Calculated elastic constant C11 and Debye temperature for 12 crystals that contain calcium. Method: PBEsol. Code: Quantum ESPRESSO. Mean atomic mass is not a calculated result. It follows from the formula.

```
crystal        structure  C11 (GPa)  elastic Debye temperature (K)  mean atomic mass (u)
CaCl2           fluorite       95.1                            282                    37
Ca2Pb       antifluorite       62.7                            214                    96
SrCa2P2            P-3m1       79.9                            322                    46
Ca2SO             P4/mmm      145.7                            535                    32
CaPb3         Cu3Au type       62.2                            153                   165
Ca4PdS6             R-3c       83.8                            314                    42
Ca2SbF            P4/mmm       94.5                            341                    55
CaCo2Ge2          I4/mmm      201.8                            431                    61
CaHg           CsCl type       63.8                            196                   120
CaCu2SnSe4         I-42m       68.9                            157                    75
CaMoN2          P6_3/mmc      442.0                            759                    41
Ca3AsCl3           Pm-3m       98.2                            351                    43
```

Trend: higher elastic constant C11, higher Debye temperature. It holds for most rows, not all. Not all pairs follow. For CaCl2, elastic constant C11 is 95.1 GPa and Debye temperature is 282 K. For SrCa2P2, elastic constant C11 is 79.9 GPa and Debye temperature is 322 K. So the higher elastic constant C11 comes with the lower Debye temperature here. Another exception: CaCu2SnSe4 against Ca2Pb. The elastic constant C11 of CaCu2SnSe4 is higher, 68.9 GPa against 62.7 GPa. Its Debye temperature is still lower, 157 K against 214 K. The Debye temperature of CaMoN2 is the highest here, 759 K. That of CaPb3 is the lowest, 153 K.